This table gives calculated bulk modulus and density for 11 crystals that contain indium. The calculations used MACE-MPA-0 and were run in MACE 0.3.16.

```
crystal      structure  bulk modulus (GPa)  density (g/cm³)
InFe3Rh4          Pmmm               190.1            9.850
In3CuAu2Sn6         Cm                46.3            7.975
In4SiPb            R3m                31.4            6.794
YScIn2N4          P2/m               141.9            6.660
YSc2InN4        P4/mmm               181.2            5.668
YScIn2O6         P-3m1               151.4            5.455
GaIn2AsP2         Imm2                66.6            4.710
Al2GaIn2As5         C2                62.8            4.689
Al3In2As5           C2                67.0            4.442
AlInAsP           Pmm2                73.4            4.153
InB2P3            Imm2               100.6            4.150
```

Knowing the density of a crystal in this table says little about its bulk modulus. The highest bulk modulus belongs to InFe3Rh4 (190.1 GPa), the lowest bulk modulus to In4SiPb (31.4 GPa). Crystals that contain yttrium (3 of them) average 158.2 GPa in bulk modulus, against 79.8 GPa for the remainder.